# Mean nearest-neighbour distance and band gap across a set of crystals of space group C2/m that contain oxygen

This update covers 9 crystals of space group C2/m that contain oxygen, with the mean nearest-neighbour distance and band gap of each calculated with PBEsol in VASP.

```
crystal     mean nearest-neighbour distance (Å)  band gap (eV)
TaGaO4                                     1.89            4.1
Hf3SnO8                                    2.07            2.7
Hf2Zn2GeO8                                 1.96            2.6
Zr3SnO8                                    2.08            2.5
Mg2Sn3O8                                   2.04            2.3
Ti3SnO8                                    1.96            1.6
ZrHf2TiO2                                  2.24            0.0
AlFeSb2O6                                  1.92            0.0
Li3Co2AgO6                                 1.91            0.0
```

We see no clear relation between the mean nearest-neighbour distance and the band gap in this table. The series Ti3SnO8 1.6 eV, Zr3SnO8 2.5 eV, Hf3SnO8 2.7 eV changes one element down a group, and the band gap goes up every time.